**Calculated minimum optical phonon frequency, volume per atom, maximum zone-centre phonon frequency without LO shift and formation energy of crystals that contain indium**

Listed below are 14 crystals that contain indium with their minimum optical phonon frequency, volume per atom, maximum zone-centre phonon frequency without LO shift and formation energy. The values were calculated in UPET at the PET-OMAD-S+D3(BJ) level.

```
crystal              min. optical phonon at Γ (cm⁻¹)  volume per atom (Å³)  max. phonon at Γ, no LO shift (cm⁻¹)  formation energy (eV/atom)
GaInSb2 (P3m1)                                 26.46                30.379                                   212                        0.00
GaIn4Sb2As3 (Cm)                               35.87                28.377                                   247                       -0.07
InAs (wurtzite)                                36.35                27.369                                   219                       -0.12
Ga4InSb3As2 (I-4m2)                            29.82                26.293                                   249                       -0.09
LiInCd2Se4 (I-42m)                             45.74                25.924                                   372                       -0.64
GaIn2AsP2 (Imm2)                               63.16                23.710                                   364                       -0.20
ScGa2In3P6 (Cm)                                35.49                22.939                                   386                       -0.31
Al4In3As6N (R3m)                              -44.42                22.506                                   526                       -0.13
InPS4 (I-4)                                    85.28                22.106                                   546                       -0.48
AlGaInP3 (P3m1)                                49.90                21.341                                   443                       -0.33
Ga2InP3 (P3m1)                                 48.48                21.233                                   376                       -0.27
GaIn2N3 (Imm2)                                100.00                13.771                                   626                       -0.24
AlGa3InN5 (Cm)                                 93.71                10.241                                   667                       -0.43
InB7N8 (Amm2)                                -214.46                 9.915                                  1644                       -0.84
```

Of the crystals in the table, GaInSb2 had the highest formation energy, at 0.00 eV/atom, and InB7N8 the lowest, at -0.84 eV/atom. In most cases, a higher maximum zone-centre phonon frequency without LO shift went with a lower formation energy. One counterexample was GaIn2N3, whose maximum zone-centre phonon frequency without LO shift of 626 cm⁻¹ was higher than that of LiInCd2Se4, at 372 cm⁻¹. Its formation energy, -0.24 eV/atom, was nevertheless higher than the -0.64 eV/atom found for LiInCd2Se4. In the table of phonon frequencies, a negative value was used to record an imaginary frequency, which showed that the structure in this form was not stable. Some of these crystals exist only on paper, and calculations of this kind could not show whether all of them can be made.